# Table of Poisson's ratio, elastic constant C12 and elastic constant C13 for crystals of four elements

Below are the Poisson's ratio, elastic constant C12 and elastic constant C13 for 8 crystals of four elements. All values were calculated with PET-OMAD-S using UPET 0.3.1.

| crystal | Poisson's ratio | C12 (GPa) | C13 (GPa) |
|---|---|---|---|
| VWSi2C4 (P3m1) | 0.3447 | 134 | 152 |
| TiTa2NbC4 (I-4m2) | 0.2621 | 121 | 119 |
| TiTa2MoC2 (P3m1) | 0.3219 | 108 | 131 |
| Mg4Si3SnN8 (R3m) | 0.2922 | 95 | 70 |
| PdPt3SiGe3 (I4mm) | 0.3679 | 80 | 125 |
| AuSbTeSe (R3m) | 0.3670 | 62 | 66 |
| InTlCu2Se4 (I-4) | 0.3518 | 50 | 51 |
| AlGaIn2As4 (P3m1) | 0.2888 | 44 | 31 |

The Poisson's ratio ranges from 0.2621 for TiTa2NbC4 to 0.3679 for PdPt3SiGe3. Comparing the elastic constant C12 with the Poisson's ratio does not reveal any clear pattern here.